Results for crystals of two elements: mean nearest-neighbour distance and density

I ran optB88-vdW calculations in SIESTA for 12 crystals of two elements, and the table gives their mean nearest-neighbour distance and density.

| crystal | structure | mean nearest-neighbour distance (Å) | density (g/cm³) |
|---|---|---|---|
| CoAg3 | Cu3Au type | 2.847 | 9.7 |
| SnSe | Pnma | 2.827 | 5.7 |
| ZrSi | Cmmm | 2.745 | 5.3 |
| CoCl2 | fluorite | 2.649 | 3.8 |
| VBr3 | R-3 | 2.548 | 4.5 |
| AlP | zinc blende | 2.398 | 2.3 |
| AuO2 | R-3m | 2.147 | 9.9 |
| NbO2 | P6_3/mmc | 2.089 | 5.6 |
| W2N | P-31m | 2.086 | 16.8 |
| TaO2 | P6_3/mmc | 2.085 | 9.5 |
| HfO2 | P2_12_12 | 2.061 | 10.6 |
| MoO3 | P2_1/m | 1.786 | 4.7 |

Of the crystals in the table, CoAg3 has the largest mean nearest-neighbour distance, at 2.847 Å, and MoO3 has the smallest mean nearest-neighbour distance, at 1.786 Å. Across the table, the density and the mean nearest-neighbour distance vary without a clear pattern between them.